Crystals that contain potassium: band gap, volume per atom and effective electron mass

Each row of the table belongs to one of 6 crystals that contain potassium and shows its band gap, volume per atom and effective electron mass, as VASP 6.6.1 calculates them with PBE.

```
crystal    structure  band gap (eV)  volume per atom (Å³)  electron mass (mₑ)
CsKSnH6O6         R3           3.41                12.310                 0.4
KNa2Nb3O9       P3m1           2.41                12.946                 0.8
KLiTe2H2          Pm           2.31                28.933                 0.5
K3NaSe2        P-4m2           1.96                35.930                 0.3
K6ZnSe4       P6_3mc           1.69                33.365                 0.3
RbK5S6          Amm2           1.48                32.209                 0.5
```

In most cases, a crystal with a larger band gap shows a smaller volume per atom. The tendency does not hold for K3NaSe2 and RbK5S6. Although K3NaSe2 has a larger band gap (1.96 eV against 1.48 eV), its volume per atom is larger than that of RbK5S6 (35.930 Å³ against 32.209 Å³). Of all entries, K3NaSe2 has the largest volume per atom, at 35.930 Å³, and CsKSnH6O6 the smallest volume per atom, at 12.310 Å³.